Calculations with LDA in FLEUR were carried out for 8 crystals of the CsCl type, and the resulting Fermi velocity and density of states near the Fermi level are collected below. All calculations were performed on structures relaxed with r2SCAN. The mean atomic mass follows directly from the formula of each crystal and is not a calculated result.

```
crystal  mean Fermi velocity (×10⁵ m/s)  DOS within 0.2 eV of the Fermi level (states/eV per atom)  mean atomic mass (u)
AlNi                               7.48                                                      0.407                    43
ScAu                               4.95                                                      0.799                   121
ScCu                               4.76                                                      0.696                    54
ScAg                               4.18                                                      0.893                    76
VRu                                3.07                                                      1.580                    76
CuPd                               3.01                                                      1.028                    85
GaFe                               2.54                                                      1.285                    63
FeSi                               1.83                                                      0.336                    42
```

A clear connection between the Fermi velocity and the density of states near the Fermi level is not apparent in these data. No steady trend in the Fermi velocity is seen when one element is replaced by the next in its group: ScCu 4.76 ×10⁵ m/s, ScAg 4.18 ×10⁵ m/s, ScAu 4.95 ×10⁵ m/s.